**Overview of lattice parameter c, Grüneisen parameter, density and Young's modulus for crystals of space group P-42m**

Below are 13 crystals of space group P-42m with their lattice parameter c, Grüneisen parameter, density and Young's modulus, as calculated in UPET with PET-OMAD-S.

```
crystal     c (Å)  Grüneisen parameter at 300 K  density (g/cm³)  Young's modulus (GPa)
Cu2HgI4     6.253                          0.15              6.2                  24.18
AlGaIn2N4   4.761                          0.68              6.1                 195.80
Ag2HgI4     6.333                          0.39              6.0                  13.16
In4SbAs2P   6.133                          0.41              5.5                  63.15
AlGaIn2Sb4  6.354                          0.02              5.3                  59.20
Ga4SbAs2P   5.713                          0.60              5.2                  93.37
Al2GaInN4   4.555                          0.70              5.2                 223.98
AlGaIn2As4  5.908                          0.45              5.1                  74.24
AlGa2InAs4  5.788                          0.55              5.0                  82.24
Li2HgI4     6.207                          1.28              4.9                  11.89
AlGa2InP4   5.569                          0.54              3.9                  98.47
Al4SbAs2P   5.744                          0.40              3.6                  89.28
Al2GaInP4   5.546                          0.48              3.5                  97.91
```

The largest Grüneisen parameter in the table belongs to Li2HgI4 (1.28), the smallest Grüneisen parameter to AlGaIn2Sb4 (0.02). On the whole, the lattice parameter c and the Grüneisen parameter move in opposite directions: a larger lattice parameter c tends to come with a smaller Grüneisen parameter.

Li2HgI4 and Al2GaInP4 do not follow this. The lattice parameter c of Li2HgI4 is larger (6.207 Å versus 5.546 Å), but its Grüneisen parameter of 1.28 is larger than the 0.48 of Al2GaInP4. Cu2HgI4 and Li2HgI4 are a good example that a similar lattice parameter c does not mean a similar Grüneisen parameter: 6.253 Å and 6.207 Å, but 0.15 and 1.28.